The table below lists band gap, density of states near the Fermi level, mean nearest-neighbour distance and density for 11 crystals that contain calcium. All values were calculated with PBEsol in VASP.

| crystal | structure | band gap (eV) | DOS within 0.2 eV of the Fermi level (states/eV per atom) | mean nearest-neighbour distance (Å) | density (g/cm³) |
|---|---|---|---|---|---|
| CaAg2SiO4 | I-42m | 0.0 | 0.03 | 1.91 | 5.468 |
| CaHfFe2O6 | R32 | 0.0 | 0.49 | 1.96 | 6.960 |
| Ca2VGeO6 | P4/mmm | 0.0 | 0.19 | 2.02 | 4.695 |
| Ca2TiBiO6 | Fm-3m | 0.0 | 0.19 | 2.14 | 5.338 |
| BaCaNb2O6 | P4/mmm | 0.0 | 0.25 | 2.17 | 5.821 |
| Ca2Fe2S2OF2 | I4/mmm | 0.0 | 0.51 | 2.23 | 4.118 |
| Ca3GeN | Pm-3m | 0.0 | 0.74 | 2.58 | 3.182 |
| CaCuBi | P6_3mc | 0.0 | 0.07 | 2.82 | 7.530 |
| CaTa2Pb2 | P4/nmm | 0.0 | 1.40 | 2.94 | 11.082 |
| CaHfAg2Sn4 | P4/mmm | 0.0 | 0.42 | 3.08 | 8.607 |
| Ca2LiGe | F-43m | 0.0 | 0.63 | 3.11 | 2.859 |

The density does not follow the density of states near the Fermi level in any clear way in this set. The density of CaTa2Pb2 is the highest in the set (11.082 g/cm³). The density of Ca2LiGe is the lowest (2.859 g/cm³). The 3 crystals that contain germanium have a mean density of 3.579 g/cm³. The others average 6.865 g/cm³.